# Density of states near the Fermi level and formation energy of crystals that contain sulfur

The values below are calculated, not measured. They give the density of states near the Fermi level and formation energy of 14 crystals that contain sulfur, from LDA runs in VASP.

| crystal | structure | DOS within 0.2 eV of the Fermi level (states/eV per atom) | formation energy (eV/atom) |
|---|---|---|---|
| Sr2TiMnS6 | Fm-3m | 0.3 | -1.3915 |
| Zr2TeSeS2 | P3m1 | 0.6 | -1.2311 |
| Ti2Se3S | P3m1 | 0.3 | -1.2302 |
| Ba2GaSbS6 | Fm-3m | 0.4 | -1.0659 |
| TaWSeS3 | P3m1 | 0.4 | -1.0098 |
| TiWSe2S2 | P-6m2 | 0.2 | -0.9742 |
| Nb2TeSeS2 | P3m1 | 1.0 | -0.9075 |
| SrNbBiS6 | P312 | 0.4 | -0.8319 |
| MoSnTeS3 | P3m1 | 0.4 | -0.4959 |
| ZnHgS2 | R-3m | 0.3 | -0.3532 |
| GaGeBiS4 | I-4m2 | 0.2 | -0.3266 |
| CdCoSb2S2 | Pm | 0.3 | -0.3138 |
| Hg2SeS | R-3m | 0.5 | -0.1296 |
| Cs2Co3SN2 | P6/mmm | 1.6 | 0.3332 |

In this table, the formation energy and the density of states near the Fermi level show no clear relation.